Calculated volume per atom and density for crystals that contain platinum

The table lists the volume per atom and density of 14 crystals that contain platinum, calculated with PBE in VASP. Unlike the other columns, the mean atomic mass is not calculated but taken from the formula.

| crystal | mean atomic mass (u) | volume per atom (Å³) | density (g/cm³) |
|---|---|---|---|
| PtB10 (P6/mmm) | 27.56 | 10.6 | 4.32 |
| Ta2PtS4 (P4/mmm) | 97.89 | 31.2 | 5.21 |
| Pd3PtSe8 (P-1) | 95.51 | 25.5 | 6.22 |
| In2PtSe2 (Cmmm) | 116.53 | 28.8 | 6.72 |
| PtH6C2 (Fm-3m) | 25.02 | 5.5 | 7.51 |
| PtB5 (P-62m) | 41.52 | 8.8 | 7.84 |
| PtSiPb3 (cubic perovskite) | 168.95 | 31.7 | 8.86 |
| Be2Pt (I4/mcm) | 71.03 | 13.2 | 8.94 |
| PtTe2 (fluorite) | 150.09 | 25.9 | 9.64 |
| PtP (wurtzite) | 113.03 | 19.1 | 9.81 |
| Pt2Te (Pmma) | 172.59 | 23.9 | 11.98 |
| CaPt2 (CdI2 type) | 143.41 | 18.3 | 13.02 |
| PtC (zinc blende) | 103.55 | 13.1 | 13.09 |
| PtGe (Fd-3m) | 133.86 | 16.7 | 13.28 |

In most cases, a crystal with a higher mean atomic mass also has a larger volume per atom. Against this tendency, CaPt2 has a higher mean atomic mass than Ta2PtS4 (143.41 u against 97.89 u) and still a smaller volume per atom (18.3 Å³ against 31.2 Å³). The volume per atom ranges from 5.5 Å³ for PtH6C2 to 31.7 Å³ for PtSiPb3.

Since PBE usually gives volumes slightly larger than measured, the densities it gives are slightly too low.